Values of Fermi velocity and density for a set of crystals that contain indium

Each row of the table is one of 6 crystals that contain indium. The Fermi velocity and density are given for each. The calculations used PBEsol and were run in VASP.

```
crystal  structure  mean Fermi velocity (×10⁵ m/s)  density (g/cm³)
NaIn          Pmmn                            8.01            4.354
AlInAs2      P-6m2                            4.65            4.913
Li2InCd      F-43m                           11.04            5.420
GaIn2       I4/mmm                           11.38            7.218
TbZn2In    Heusler                            1.26            8.712
InAu          P3m1                            8.98           11.571
```

Start with the extremes. InAu has the highest density in the table, at 11.571 g/cm³. NaIn has the lowest, at 4.354 g/cm³. In this table, knowing the density of a crystal tells you little about its Fermi velocity. The two are not clearly linked.